## Gap between filled and empty levels, defect formation energy and maximum shift of a host atom of point defects in crystals that contain selenium

Below are gap between filled and empty levels, defect formation energy and maximum shift of a host atom for 10 point defects in crystals that contain selenium. All numbers come from r2SCAN calculations run in VASP 6.6.1.

| crystal | crystal structure | defect | gap between filled and empty levels (eV) | defect formation energy (eV) | max. shift of a host atom (Å) |
|---|---|---|---|---|---|
| Ge2TeSe | Cm | Se-on-Te antisite (site 1 of 3), cell of 36 atoms | 0.42 | -0.306 | 0.124 |
| Cd4Hg2SeS5 | P3m1 | Ne interstitial, cell of 37 atoms | 0.33 | 0.600 | 0.191 |
| BiSbTe2Se | – | Te vacancy (site 4 of 4), sheet, cell of 19 atoms | 0.44 | 1.314 | 0.262 |
| Al2GaInSe6 | R3 | H interstitial, cell of 31 atoms | 0.00 | 1.392 | 0.432 |
| BiSbSe3 | – | Se vacancy (next to 3 Bi and 3 Sb), sheet, cell of 34 atoms | 0.87 | 1.636 | 0.458 |
| Hg6Te3Se2S | P3m1 | Hg vacancy (site 6 of 6), cell of 35 atoms | 0.00 | 1.656 | 0.290 |
| HgPb3Te3Se | Amm2 | Te vacancy (next to 2 Hg and 4 Pb), cell of 31 atoms | 0.00 | 1.683 | 0.946 |
| Pb2TeSe | Cm | Pb vacancy (site 6 of 6), cell of 23 atoms | 0.00 | 2.330 | 0.272 |
| Zn4TeSeS2 | P3m1 | Zn-on-Te antisite (site 1 of 2), cell of 48 atoms | 0.13 | 2.916 | 0.291 |
| Zn6TeSe3S2 | P3m1 | Se vacancy (site 1 of 3), cell of 35 atoms | 0.80 | 3.988 | 0.645 |

Of all entries, the Te vacancy in HgPb3Te3Se has the largest maximum shift of a host atom (0.946 Å) and the Se-on-Te antisite in Ge2TeSe the smallest (0.124 Å). The defect formation energy mostly follows the maximum shift of a host atom: the larger the one, the higher the other, with some exceptions. The H interstitial in Al2GaInSe6 and the Pb vacancy in Pb2TeSe go against this: the H interstitial in Al2GaInSe6 has the larger maximum shift of a host atom (0.432 Å against 0.272 Å), yet its defect formation energy is lower, 1.392 eV against 2.330 eV.

The defects are neutral. Their energies are for atoms exchanged with the pure elements.